The table lists the calculated bulk modulus and maximum zone-centre phonon frequency without LO shift of 18 crystals of space group Pmn2_1. All values were obtained with MACE-MPA-0 in MACE 0.3.16.

| crystal | bulk modulus (GPa) | max. phonon at Γ, no LO shift (cm⁻¹) |
|---|---|---|
| CoAgSn2 | 65.8 | 209.9 |
| AlNi2As | 131.6 | 313.3 |
| CoPdGe2 | 132.2 | 242.3 |
| TiTaCo2Si2 | 222.2 | 432.1 |
| Sc2HfPbO6 | 150.5 | 615.7 |
| InNi2As | 103.5 | 245.0 |
| ZrVN | 181.3 | 454.4 |
| MnFeB2 | 208.4 | 709.6 |
| PtIrGe2 | 164.1 | 243.0 |
| GaNi2As | 110.7 | 233.6 |
| HfPtSi2 | 155.8 | 294.8 |
| MgCuO2 | 120.2 | 523.0 |
| MnCoB2 | 228.9 | 702.7 |
| Ti2NiIrSi2 | 179.1 | 401.0 |
| NiIrSi2 | 191.2 | 439.5 |
| GaPd2Sb | 88.8 | 174.8 |
| AlPtIrAs | 159.8 | 301.0 |
| Cr2AsP | 129.3 | 319.1 |

Across the table, the bulk modulus mostly increases with the maximum zone-centre phonon frequency without LO shift. Compared with PtIrGe2, MgCuO2 has a higher maximum zone-centre phonon frequency without LO shift (523.0 cm⁻¹ against 243.0 cm⁻¹) but a bulk modulus that is lower (120.2 GPa against 164.1 GPa). This pair runs against the tendency. A further exception concerns Sc2HfPbO6 and TiTaCo2Si2: Sc2HfPbO6 has the higher maximum zone-centre phonon frequency without LO shift (615.7 cm⁻¹ against 432.1 cm⁻¹), yet its bulk modulus is lower (150.5 GPa against 222.2 GPa). The series AlNi2As 313.3 cm⁻¹, GaNi2As 233.6 cm⁻¹, InNi2As 245.0 cm⁻¹ varies a single element down its group. The maximum zone-centre phonon frequency without LO shift rises at some steps and falls at others. The maximum zone-centre phonon frequency without LO shift is highest for MnFeB2, at 709.6 cm⁻¹, and lowest for GaPd2Sb, at 174.8 cm⁻¹.